# Results for germanium vacancies: maximum gap near the Fermi level, defect formation energy, maximum shift of a host atom and outward shift of the neighbours

The table lists the maximum gap near the Fermi level, defect formation energy, maximum shift of a host atom and outward shift of the neighbours of 11 germanium vacancies, calculated with rev-vdW-DF2 in VASP 6.6.1.

```
crystal     crystal structure                                                defect  max. gap near the Fermi level (eV)  defect formation energy (eV)  max. shift of a host atom (Å)  mean outward shift of neighbours (Å)
GeSb2Te4                  R3m                          Ge vacancy, cell of 27 atoms                                 0.3                           1.0                           0.20                                -0.030
GeSb2Se4                  R3m                          Ge vacancy, cell of 27 atoms                                 0.3                           1.4                           0.21                                -0.004
GeSb2Te3Se                R3m                          Ge vacancy, cell of 27 atoms                                 0.3                           1.2                           0.21                                -0.047
GeSnO2                 P4/nmm                          Ge vacancy, cell of 31 atoms                                 0.9                           1.3                           0.24                                 0.238
GeSe                     Pnma                          Ge vacancy, cell of 31 atoms                                 0.7                           1.0                           0.27                                -0.068
ScGe2SbTe5               P3m1            Ge vacancy (site 1 of 2), cell of 35 atoms                                 0.5                           0.5                           0.35                                -0.047
Ge2As2Te5               P-3m1                          Ge vacancy, cell of 35 atoms                                 0.5                           0.4                           0.36                                -0.028
Ge2SbAsTe5               P3m1            Ge vacancy (site 2 of 2), cell of 35 atoms                                 0.4                           0.4                           0.41                                -0.047
Ge2SnTe2Se               P3m1  Ge vacancy (next to 3 Se and 3 Te), cell of 23 atoms                                 0.6                           0.7                           0.50                                -0.008
Zn3GeO4                   R3m                          Ge vacancy, cell of 31 atoms                                 0.3                           0.2                           0.51                                 0.213
GeBiSbS4                  R3m                          Ge vacancy, cell of 27 atoms                                 0.3                           1.1                           0.91                                -0.081
```

No clear trend connects the maximum shift of a host atom with the outward shift of the neighbours here. Crystals that contain antimony (6 of them) average -0.043 Å in outward shift of the neighbours, compared with 0.069 Å for the remaining entries.

The pure elements serve as the reservoir for added or removed atoms, and all defects are neutral.